Distance to the site's neighbours and substitution energy computed for tin-doped crystals

This table contains calculated values of distance to the site's neighbours and substitution energy for 13 tin-doped crystals. The calculations used rev-vdW-DF2 and were carried out in VASP.

| crystal | crystal structure | defect | mean distance to neighbours (Å) | substitution energy (eV) |
|---|---|---|---|---|
| Cr2SiGeTe6 | R3 | Sn-doped, cell of 30 atoms | 3.0388 | 0.085 |
| HfTe2 | CdI2 type | Sn-doped, cell of 27 atoms | 3.0059 | 2.053 |
| FeClO | P2/c | Sn-doped, cell of 36 atoms | 2.0351 | -0.778 |
| PbO | P4/nmm | Sn-doped, cell of 32 atoms | 2.2157 | -0.495 |
| GeBi2Te4 | R-3m | Sn-doped, cell of 28 atoms | 3.1485 | 0.078 |
| GaSe | P-6m2 | Sn-doped, cell of 32 atoms | 2.7023 | 1.427 |
| Sc2Ge2Te5 | P-3m1 | Sn-doped, cell of 36 atoms | 3.1069 | 2.463 |
| Sb4Te3Se3 | P-1 | Sn-doped, cell of 30 atoms | 3.0529 | -0.232 |
| Mo4Te7S | P3m1 | Sn-doped, cell of 36 atoms | 2.8682 | 2.471 |
| Mg2Al2Se5 | P-3m1 | Sn-doped, cell of 36 atoms | 2.7026 | 2.043 |
| BiI | C2/m | Sn-doped, cell of 24 atoms | 2.9992 | 0.631 |
| InSiTe3 | P-31m | Sn-doped, cell of 30 atoms | 3.0883 | 0.266 |
| WS2 | P6_3/mmc | Sn-doped, cell of 24 atoms | 2.9763 | 3.383 |

The values of distance to the site's neighbours and substitution energy in the table are not related in a clear way. Of the crystals in the table, 7 contain tellurium. Their mean distance to the site's neighbours is 3.0442 Å, compared with 2.6052 Å for the others.

The defects carry no charge, and the pure elements serve as the reservoirs for exchanged atoms.